# Computed defect formation energy and maximum gap near the Fermi level of point defects in crystals that contain zinc

This table holds defect formation energy and maximum gap near the Fermi level of 13 point defects in crystals that contain zinc. None of it is measured. I calculated everything with PBE in Quantum ESPRESSO 7.5.

| crystal | crystal structure | defect | defect formation energy (eV) | max. gap near the Fermi level (eV) |
|---|---|---|---|---|
| ZnSe | wurtzite | Zn interstitial, cell of 37 atoms | 3.795 | 0.403 |
| Zn5SeS4 | I-4 | S vacancy, cell of 29 atoms | 3.551 | 1.874 |
| Mg2ZnCdO4 | Pm | O vacancy (next to 1 Cd, 1 Mg and 2 Zn), cell of 31 atoms | 3.356 | 1.667 |
| MgZnCdO3 | Cm | Cd interstitial, cell of 37 atoms | 2.652 | 0.527 |
| ZnHgS2 | R3m | S-on-Hg antisite, cell of 28 atoms | 2.449 | 0.424 |
| Mg2Zn3O5 | R3m | Zn-on-Mg antisite (site 2 of 2), cell of 30 atoms | 2.328 | 1.157 |
| ZnAl4CdO8 | F-43m | Li interstitial, cell of 29 atoms | 2.131 | 2.919 |
| Zn2Cd3S5 | Cm | H interstitial, cell of 31 atoms | 1.958 | 1.239 |
| MgZn2HgS4 | P3m1 | Cu interstitial, cell of 33 atoms | 1.555 | 0.369 |
| ZnTe | I-4m2 | Zn vacancy, −1% biaxial strain in the (001) plane, cell of 31 atoms | 1.093 | 1.171 |
| MgZnO2 | Cm | Li interstitial, cell of 37 atoms | 0.620 | 1.923 |
| Zn2SeS | P-4m2 | Li interstitial, cell of 33 atoms | 0.540 | 1.444 |
| Zn3Te2Se | Cmc2_1 | Te-on-Se antisite, cell of 24 atoms | 0.506 | 0.999 |

Sorting by maximum gap near the Fermi level gives no clear order in the defect formation energy. The Li interstitial in ZnAl4CdO8 has the largest maximum gap near the Fermi level in the table, 2.919 eV. The Cu interstitial in MgZn2HgS4 has the smallest, 0.369 eV.

The energies assume neutral defects. Atoms added or removed come from or go to the pure elements.